Below you'll find maximum zone-centre phonon frequency without LO shift, bulk modulus, formation energy and minimum optical phonon frequency of 17 crystals of space group Cm, as calculated with PET-MAD-S 1.6 in UPET.

```
crystal,"max. phonon at Γ, no LO shift (cm⁻¹)",bulk modulus (GPa),formation energy (eV/atom),min. optical phonon at Γ (cm⁻¹)
Hg4TeSe3,170,43,-0.24,11.0
Cd4TeSe2S,258,47,-0.72,30.5
ZnAg2SnSe3S,295,51,-0.45,36.6
Mg2ZnCdTe4,274,38,-0.83,37.1
Ga2In4As3N3,514,91,-0.10,48.2
GaIn2Sb2As,237,48,-0.27,50.4
Si7Ge4Sn,480,76,0.04,51.9
GaIn5As3N3,510,87,-0.13,53.9
Ge4TeSe2S5,330,52,-0.17,67.3
Al2GaIn2N5,747,176,-0.79,94.4
TiTa2Nb3N6,624,263,-1.29,96.8
Ga6PN5,677,160,-0.50,103.8
Y3Sc2AlN6,650,150,-1.85,111.8
Nb6AsP5,376,167,-1.05,121.1
Ta2V3CN4,670,298,-1.18,146.3
TaNb5N6,676,291,-1.34,148.4
ScAl4InN6,733,181,-1.43,165.7
```

There is a tendency for minimum optical phonon frequency and formation energy to move in opposite directions: where the minimum optical phonon frequency is higher, the formation energy is usually lower. Compare GaIn5As3N3 with Cd4TeSe2S: GaIn5As3N3 has the higher minimum optical phonon frequency, 53.9 cm⁻¹ against 30.5 cm⁻¹, while its formation energy of −0.13 eV/atom is higher than the −0.72 eV/atom of Cd4TeSe2S. Another case that goes against the trend is Ge4TeSe2S5 versus Mg2ZnCdTe4. Ge4TeSe2S5 has the higher minimum optical phonon frequency (67.3 cm⁻¹ against 37.1 cm⁻¹), yet its formation energy of −0.17 eV/atom is higher than the −0.83 eV/atom of Mg2ZnCdTe4. Si7Ge4Sn has the highest formation energy here (0.04 eV/atom), and Y3Sc2AlN6 the lowest (−1.85 eV/atom).